The effective electron mass and band gap of 12 crystals that contain selenium, calculated at the LDA level with SIESTA 5.4.2, are listed in the table. Structural relaxation was performed separately, using PBE+D3(BJ), before the properties were computed. The mean atomic mass column is determined by the formula of each crystal, not by the calculations.

\begin{tabular}{lrrr}
\hline
crystal & electron mass (mₑ) & mean atomic mass (u) & band gap (eV) \\
\hline
Pt2Sn2SeS7 (P3m1) & 0.36 & 77.6 & 0.363 \\
WMo2SeS5 (P3m1) & 0.57 & 68.3 & 0.691 \\
WMoSe2S2 (P3m1) & 0.52 & 83.6 & 0.683 \\
PtSn2SeS5 (P3m1) & 0.34 & 74.6 & 0.331 \\
Mo4Te3Se2S3 (Pm) & 0.54 & 85.1 & 0.556 \\
ZrHfSeS3 (P3m1) & 0.54 & 74.1 & 0.380 \\
Mo4SeS7 (P3m1) & 0.62 & 57.3 & 0.591 \\
Sb2SeSI2 (Pmc2\_1) & 0.30 & 101.4 & 1.196 \\
Sn4Se3S5 (P3m1) & 0.31 & 72.7 & 0.468 \\
WMoSe2S2 (P-6m2) & 0.50 & 83.6 & 0.775 \\
BiSeI (Pnma) & 0.25 & 138.3 & 1.330 \\
Ga5InTe5Se (Cm) & 0.15 & 98.4 & 0.469 \\
\hline
\end{tabular}

In most cases, the effective electron mass is smaller where the mean atomic mass is higher. An exception is provided by Mo4Te3Se2S3 and Sn4Se3S5: Mo4Te3Se2S3 has the higher mean atomic mass (85.1 u against 72.7 u), yet its effective electron mass is larger (0.54 mₑ against 0.31 mₑ). Averaged over the 5 crystals that contain molybdenum, the effective electron mass amounts to 0.55 mₑ. The average over the rest of the table is 0.32 mₑ.

It is known that LDA tends to give band gaps below the measured values.